Here we look at 16 crystals of two elements. Their minimum direct gaps, as listed below, are results of calculations with PBE+D3(BJ), performed in CP2K. The crystal structures used here had previously been relaxed with PBE. Unlike the other columns, the mean atomic mass does not come from the calculations but from the formula of each crystal.

<table>
<tr><th>crystal</th><th>structure</th><th>minimum direct gap (eV)</th><th>mean atomic mass (u)</th></tr>
<tr><td>AlH3</td><td>Cmcm</td><td>3.257</td><td>7.50</td></tr>
<tr><td>SiO2</td><td>rutile</td><td>4.888</td><td>20.03</td></tr>
<tr><td>AlF3</td><td>Cmcm</td><td>7.552</td><td>20.99</td></tr>
<tr><td>LiCl</td><td>wurtzite</td><td>5.854</td><td>21.20</td></tr>
<tr><td>Li3As</td><td>P6_3/mmc</td><td>1.860</td><td>23.94</td></tr>
<tr><td>AlCl3</td><td>Cmcm</td><td>2.977</td><td>33.33</td></tr>
<tr><td>GeO2</td><td>P6_222</td><td>2.932</td><td>34.88</td></tr>
<tr><td>GaN</td><td>zinc blende</td><td>1.512</td><td>41.87</td></tr>
<tr><td>ZnS</td><td>R3m</td><td>1.993</td><td>48.72</td></tr>
<tr><td>ZnS</td><td>P6_3mc</td><td>2.005</td><td>48.72</td></tr>
<tr><td>SnO2</td><td>P6_222</td><td>1.787</td><td>50.24</td></tr>
<tr><td>SrS</td><td>rock salt</td><td>3.350</td><td>59.84</td></tr>
<tr><td>SnC</td><td>wurtzite</td><td>1.448</td><td>65.36</td></tr>
<tr><td>Ba2S3</td><td>I4_1md</td><td>1.577</td><td>74.17</td></tr>
<tr><td>Cs2O</td><td>R-3m</td><td>1.010</td><td>93.94</td></tr>
<tr><td>Bi2Se3</td><td>Pnma</td><td>0.955</td><td>130.97</td></tr>
</table>

Of the crystals in the table, AlF3 has the largest minimum direct gap, 7.552 eV, and Bi2Se3 has the smallest, 0.955 eV. There is a general tendency for the mean atomic mass to be lower where the minimum direct gap is larger.

The tendency does not hold for every pair. Compare SrS and Li3As: SrS has the larger minimum direct gap (3.350 eV against 1.860 eV), while its mean atomic mass is higher (59.84 u against 23.94 u). Of the crystals in the table, 3 contain aluminium. Their mean minimum direct gap is 4.595 eV, whereas the remaining crystals have a mean of 2.398 eV.